Minimum direct gap and volume per atom for crystals that contain caesium

For 9 crystals that contain caesium I ran r2SCAN calculations in VASP. The table gives the resulting minimum direct gap and volume per atom.

| crystal | minimum direct gap (eV) | volume per atom (Å³) |
|---|---|---|
| CsAsF6 (R-3m) | 6.6 | 17.4 |
| CsKNaYCl6 (F-43m) | 5.7 | 30.2 |
| CsNbO3 (Amm2) | 4.7 | 18.0 |
| Cs3HF2 (Immm) | 3.8 | 28.5 |
| Cs3SbBr6 (Fm-3m) | 3.2 | 46.7 |
| Cs2SrV4O12 (P4/mmm) | 3.0 | 18.6 |
| Cs2Te3 (Cmc2_1) | 0.9 | 47.1 |
| CsAuCl3 (I4/mmm) | 0.8 | 30.4 |
| CsCuBr3 (C222_1) | 0.5 | 31.4 |

Cs2Te3 has the largest volume per atom in the table, 47.1 Å³. CsAsF6 has the smallest, 17.4 Å³. Crystals with a larger volume per atom mostly have a smaller minimum direct gap.

Compare CsKNaYCl6 and Cs2SrV4O12. The volume per atom of CsKNaYCl6 is larger (30.2 Å³ against 18.6 Å³), but its minimum direct gap, 5.7 eV, is larger than that of Cs2SrV4O12, 3.0 eV. The volume per atom hardly differs between CsKNaYCl6 (30.2 Å³) and CsAuCl3 (30.4 Å³). The minimum direct gap does: 5.7 eV against 0.8 eV.